Mean nearest-neighbour distance and density of crystals of space group P2_1/m

I calculated the mean nearest-neighbour distance and density of 10 crystals of space group P2_1/m with r2SCAN+D3(BJ)-ATM in the unnamed code, and the results are in the table below. The mean atomic mass is given by the formula alone, so it is not a calculated result.

| crystal | mean nearest-neighbour distance (Å) | density (g/cm³) | mean atomic mass (u) |
|---|---|---|---|
| TaNbO5 | 1.87 | 6.062 | 50.55 |
| SnH9C3I | 1.28 | 2.521 | 20.77 |
| Nb2Se3 | 2.57 | 6.931 | 84.55 |
| La2Si2O7 | 1.76 | 4.581 | 40.54 |
| As2SeSBr2 | 2.50 | 4.619 | 70.11 |
| ZrS3 | 2.34 | 3.708 | 46.85 |
| CdBiClO2 | 2.24 | 6.909 | 77.77 |
| SnH9C3Br | 1.27 | 2.348 | 17.41 |
| SnH9C3Cl | 1.26 | 2.022 | 14.23 |
| CdBiBrO2 | 2.28 | 7.228 | 86.66 |

As a rule, a higher mean atomic mass goes with a larger mean nearest-neighbour distance in this table, with some exceptions. CdBiClO2 and ZrS3 go against this. The mean atomic mass of CdBiClO2 is higher (77.77 u against 46.85 u), but its mean nearest-neighbour distance is smaller than that of ZrS3 (2.24 Å against 2.34 Å).

The same happens with CdBiBrO2 and As2SeSBr2. Although CdBiBrO2 has a higher mean atomic mass than As2SeSBr2 (86.66 u versus 70.11 u), it has a mean nearest-neighbour distance of 2.28 Å, which is smaller than the 2.50 Å found for As2SeSBr2. The mean nearest-neighbour distance rises steadily along the series SnH9C3Cl 1.26 Å, SnH9C3Br 1.27 Å, SnH9C3I 1.28 Å, in which one element descends its group of the periodic table.